**Data for crystals of two elements: density of states near the Fermi level, maximum atomic spin moment and degree of spin polarisation near the Fermi level**

This table holds calculated density of states near the Fermi level, maximum atomic spin moment and degree of spin polarisation near the Fermi level for 13 crystals of two elements. I ran the calculations in SIESTA at the vdW-DF-C09 level. For the structures I relied on a prior relaxation with PBE. The mean atomic mass is listed for reference and follows from the formula alone.

| crystal | structure | DOS within 0.2 eV of the Fermi level (states/eV per atom) | mean atomic mass (u) | max. spin moment of an atom (μB) | degree of spin polarisation (%) |
|---|---|---|---|---|---|
| Ni5Pd3 | I4/mmm | 1.716 | 76.6 | 0.792 | 79.4 |
| NiPt | R-3m | 1.575 | 126.9 | 0.783 | 66.9 |
| Co2Ru | CdI2 type | 1.526 | 73.0 | 1.374 | 23.6 |
| FeNi5 | P-3m1 | 1.400 | 58.2 | 2.473 | 73.8 |
| Mn7Co | Pmmm | 1.294 | 55.4 | 1.842 | 12.2 |
| CoRu7 | Pmmm | 1.219 | 95.8 | 0.684 | 2.7 |
| Co6Pd | C2/m | 1.137 | 65.7 | 1.708 | 73.4 |
| CoPt | R-3m | 1.126 | 127.0 | 1.862 | 66.7 |
| FeNi | R-3m | 0.913 | 57.3 | 2.515 | 59.9 |
| FeNi | C2/m | 0.878 | 57.3 | 2.590 | 61.7 |
| FeNi | WC type | 0.878 | 57.3 | 2.507 | 53.6 |
| FeNi3 | Cu3Au type | 0.752 | 58.0 | 2.811 | 59.5 |
| CoCu7 | Pmmm | 0.608 | 63.0 | 1.488 | 46.6 |

The maximum atomic spin moment and the mean atomic mass tend to move in opposite directions, with some exceptions. One deviation concerns CoPt and Co2Ru: with 1.862 μB against 1.374 μB, CoPt has the larger maximum atomic spin moment, yet its mean atomic mass, 127.0 u, is higher than the 73.0 u of Co2Ru.